Computed Fermi velocity and density of states near the Fermi level of crystals with the wurtzite structure

Calculated here with PBE in Elk 10.4.9: Fermi velocity and density of states near the Fermi level of 6 crystals with the wurtzite structure, one row per crystal. The geometries used here come from an earlier relaxation with PBEsol. The column for mean atomic mass is fixed by each formula and was not calculated.

| crystal | mean Fermi velocity (×10⁵ m/s) | mean atomic mass (u) | DOS within 0.2 eV of the Fermi level (states/eV per atom) |
|---|---|---|---|
| CuO | 2.27 | 39.77 | 1.12 |
| NiSe | 3.62 | 68.83 | 1.00 |
| TaAs | 4.38 | 127.94 | 1.09 |
| CuSe | 4.70 | 71.26 | 0.71 |
| AuS | 4.71 | 114.52 | 0.68 |
| PtSi | 9.35 | 111.58 | 0.32 |

Range of density of states near the Fermi level: from 0.32 states/eV per atom for PtSi up to 1.12 states/eV per atom for CuO. There is a general tendency for a higher Fermi velocity to come with a lower density of states near the Fermi level. Compared with NiSe, TaAs has a higher Fermi velocity, 4.38 ×10⁵ m/s against 3.62 ×10⁵ m/s, and nevertheless a higher density of states near the Fermi level, 1.09 states/eV per atom against 1.00 states/eV per atom.